### Calculated maximum shift of a host atom, defect formation energy and density of states near the Fermi level of point defects in crystals that contain selenium

We calculated the maximum shift of a host atom, defect formation energy and density of states near the Fermi level of 13 point defects in crystals that contain selenium with r2SCAN+rVV10 in VASP, and the table summarizes the results.

| crystal | crystal structure | defect | max. shift of a host atom (Å) | defect formation energy (eV) | DOS within 0.4 eV of the Fermi level (states/eV per atom) |
|---|---|---|---|---|---|
| NbWMo2Se8 | P-6m2 | W-on-Mo antisite, cell of 36 atoms | 0.0 | 0.4 | 0.23 |
| Pt3Se4S2 | C2/m | Se-on-S antisite, cell of 27 atoms | 0.0 | 0.1 | 0.13 |
| NbW2MoSe8 | Pmm2 | Se vacancy (next to 1 Mo and 2 W), cell of 23 atoms | 0.1 | 3.5 | 0.28 |
| Nb2WMoSe8 | Pmm2 | Nb vacancy (site 2 of 2), cell of 23 atoms | 0.1 | 4.5 | 0.26 |
| TaWSe4 | P-6m2 | Ta vacancy, cell of 23 atoms | 0.1 | 4.1 | 0.27 |
| TaMoTe2Se2 | P3m1 | Se vacancy (next to 3 Mo), cell of 23 atoms | 0.1 | 3.6 | 0.47 |
| TiMo3Se4S4 | Pmm2 | Mo-on-Se antisite (next to 2 Mo and 1 Ti), cell of 24 atoms | 0.1 | 3.3 | 0.27 |
| NbMoTe2Se2 | P-6m2 | Mo-on-Te antisite, cell of 24 atoms | 0.2 | 3.7 | 0.52 |
| HfMoTeSe3 | P3m1 | Te-on-Hf antisite, cell of 24 atoms | 0.2 | 3.9 | 0.27 |
| ScGeSbSe4 | R3m | Se vacancy (next to 3 Sc), cell of 27 atoms | 0.3 | 4.1 | 0.26 |
| ZrMoTe2Se2 | Pm | Mo vacancy, cell of 23 atoms | 0.4 | 3.3 | 0.58 |
| PtSnSe4 | P2/m | Pt vacancy, cell of 23 atoms | 0.6 | 3.4 | 0.24 |
| ZrTiSe2S2 | P-3m1 | O interstitial, cell of 25 atoms | 1.1 | 1.2 | 0.34 |

Looking at the defect formation energy column, the largest value is 4.5 eV for the Nb vacancy in Nb2WMoSe8 and the smallest is 0.1 eV for the Se-on-S antisite in Pt3Se4S2. We see no clear trend connecting the defect formation energy to the density of states near the Fermi level here. The mean defect formation energy is 1.5 eV for the 3 crystals that contain sulfur and 3.4 eV for all others.

For the defects, two points apply: they are neutral, and their energies are for atoms exchanged with the pure elements.